## Calculated density and mean nearest-neighbour distance of crystals that contain cobalt

Listed below are the density and mean nearest-neighbour distance of 11 crystals that contain cobalt. The numbers come from calculations with r2SCAN as the method and the unnamed code as the code. The mean atomic mass is given for reference and is obtained from the formula alone. Calculations of this kind do not show whether all of these crystals can be made, and some of them exist only on paper.

| crystal | density (g/cm³) | mean nearest-neighbour distance (Å) | mean atomic mass (u) |
|---|---|---|---|
| CoCu2Au3Sn6 (P-3m1) | 10.14 | 2.648 | 124 |
| TaCo2Ru (P4/mmm) | 13.09 | 2.616 | 100 |
| LuCo2 (cubic Laves) | 11.08 | 2.638 | 98 |
| Co3Rh2Ir (Cm) | 12.57 | 2.528 | 96 |
| Ta2Co4Si3Ge (Amm2) | 9.85 | 2.313 | 75 |
| ZrCoAs (half-Heusler) | 7.65 | 2.513 | 75 |
| TiCo4Mo (F-43m) | 8.92 | 2.449 | 63 |
| Co2Pd3Si10 (I4/mmm) | 5.53 | 2.382 | 48 |
| Al2CoNi (P2_1) | 5.99 | 2.375 | 43 |
| Mn2Al2CoNiSi2 (P-4m2) | 6.39 | 2.410 | 42 |
| Co2RuO4 (Imma) | 6.71 | 1.940 | 40 |

In the mean nearest-neighbour distance column, the top value is found for CoCu2Au3Sn6 and the bottom value for Co2RuO4, 2.648 Å and 1.940 Å respectively. Crystals with a higher mean atomic mass tend to have a larger mean nearest-neighbour distance as well. Compare Ta2Co4Si3Ge with Mn2Al2CoNiSi2: although Ta2Co4Si3Ge has the higher mean atomic mass, 75 u as opposed to 42 u, its mean nearest-neighbour distance (2.313 Å) is smaller than that of Mn2Al2CoNiSi2 (2.410 Å).